Crystals that contain rhodium: calculated density of states near the Fermi level, mean nearest-neighbour distance and Fermi velocity

For 11 crystals that contain rhodium I calculated the density of states near the Fermi level, mean nearest-neighbour distance and Fermi velocity with SCAN in VASP 6.6.1. The results are in the table that follows.

| crystal | structure | DOS within 0.2 eV of the Fermi level (states/eV per atom) | mean nearest-neighbour distance (Å) | mean Fermi velocity (×10⁵ m/s) |
|---|---|---|---|---|
| ZrRh | CsCl type | 0.8 | 2.83 | 5.838 |
| RhRu | R-3m | 1.0 | 2.63 | 5.827 |
| RhW | WC type | 0.8 | 2.71 | 5.273 |
| PtRh | R-3m | 1.5 | 2.71 | 4.713 |
| PdRh | P4/mmm | 1.6 | 2.70 | 3.885 |
| Co3Rh | P-6m2 | 0.8 | 2.47 | 3.839 |
| PtRh | P4/nmm | 1.5 | 2.67 | 3.839 |
| RhGe | CsCl type | 1.1 | 2.63 | 3.790 |
| NiCuRh | I4mm | 0.9 | 2.50 | 3.782 |
| TaRh | P4/nmm | 0.8 | 2.59 | 3.706 |
| CuRh2 | I4/mmm | 1.3 | 2.62 | 3.384 |

I find the largest mean nearest-neighbour distance for ZrRh, 2.83 Å, and the smallest mean nearest-neighbour distance for Co3Rh, 2.47 Å. In general, a higher Fermi velocity goes with a larger mean nearest-neighbour distance in this set, with some exceptions.

An example against the trend: Co3Rh has a higher Fermi velocity than CuRh2, 3.839 ×10⁵ m/s compared with 3.384 ×10⁵ m/s, and still a smaller mean nearest-neighbour distance, 2.47 Å compared with 2.62 Å. RhRu and PdRh do not follow the tendency either. With 5.827 ×10⁵ m/s against 3.885 ×10⁵ m/s, RhRu has the higher Fermi velocity, but its mean nearest-neighbour distance is smaller, at 2.63 Å compared with 2.70 Å for PdRh.